Calculated gap between filled and empty levels and defect formation energy, point defects in crystals that contain bismuth

Here we collect gap between filled and empty levels and defect formation energy of 9 point defects in crystals that contain bismuth, each value calculated with r2SCAN using VASP.

```
crystal      crystal structure                                                              defect  gap between filled and empty levels (eV)  defect formation energy (eV)
LaPtBi            half-Heusler                                    B interstitial, cell of 25 atoms                                     0.000                         3.439
SrBi2O6                  P-31m                                    H interstitial, cell of 28 atoms                                     0.000                        −0.714
ScGeBiTe4                    –  Ge-on-Te antisite (next to 3 Bi and 3 Ge), sheet, cell of 28 atoms                                     0.000                         2.080
Ga2BiSe4                P4/nnc                                        Bi vacancy, cell of 27 atoms                                     0.029                         2.580
Bi2S2O                       –                    S vacancy (1-fold site), sheet, cell of 19 atoms                                     0.193                         1.736
Mg2BiSb3O12               Cmm2                           O vacancy (site 2 of 6), cell of 35 atoms                                     0.490                         4.072
Al2In2BiP3                  Pm          Bi-on-In antisite (next to 1 Bi and 3 P), cell of 32 atoms                                     0.498                         1.941
Bi2Sb2Te5S                   –                   Te vacancy (site 3 of 5), sheet, cell of 19 atoms                                     0.539                         1.329
GeBi2O5                 Cmc2_1                           O vacancy (1-fold site), cell of 31 atoms                                     2.786                         3.145
```

The O vacancy in Mg2BiSb3O12 and the Bi-on-In antisite in Al2In2BiP3 have nearly the same gap between filled and empty levels (0.490 eV and 0.498 eV), but their defect formation energy differs clearly: 4.072 eV against 1.941 eV. We find no clear link between the gap between filled and empty levels and the defect formation energy for these crystals. Defect energies refer to neutral defects, with atoms exchanged with the pure elements.